We start with 11 films that contain gold. Their surface energy and work function were calculated with PBE in the unnamed code, and the table shows the results.

| crystal | crystal structure | film | surface energy (J/m²) | work function (eV) |
|---|---|---|---|---|
| Cu5Au(001) | P2/m | 12.8 Å | 1.4 | 4.8 |
| NiAu(10-10) | R-3m | 4.9 Å | 1.0 | 5.2 |
| Zn2AuPd(110) | Heusler | 8.8 Å | 0.9 | 4.7 |
| CuAu4(10-11) | R-3m | 5.0 Å | 0.9 | 5.1 |
| AuPtSn2(11-20) | P-3m1 | 8.6 Å | 0.8 | 4.5 |
| Cu3AuSn4(010) | C2/m | 8.5 Å | 0.7 | 4.4 |
| In4AuPt(11-20) | R-3m | 9.3 Å | 0.7 | 4.3 |
| Ga2InAu2(0001) | P6_3/mmc | 13.2 Å | 0.6 | 4.1 |
| CuAuSn2(11-20) | P-6m2 | 4.3 Å | 0.6 | 4.3 |
| CuAuSnBi(11-20) | P3m1 | 6.7 Å | 0.6 | 4.4 |
| Na2Au(100) | I4/mcm | 7.4 Å | 0.4 | 2.5 |

The surface energy is highest for Cu5Au(001) (1.4 J/m²) and lowest for Na2Au(100) (0.4 J/m²). The work function follows the surface energy fairly well here. In most pairs of crystals, the one with the higher surface energy also has the larger work function. Not every pair follows this pattern. Compare In4AuPt(11-20) and CuAuSnBi(11-20): In4AuPt(11-20) has the higher surface energy, 0.7 J/m² to 0.6 J/m², and still its work function, 4.3 eV, is smaller than the 4.4 eV of CuAuSnBi(11-20).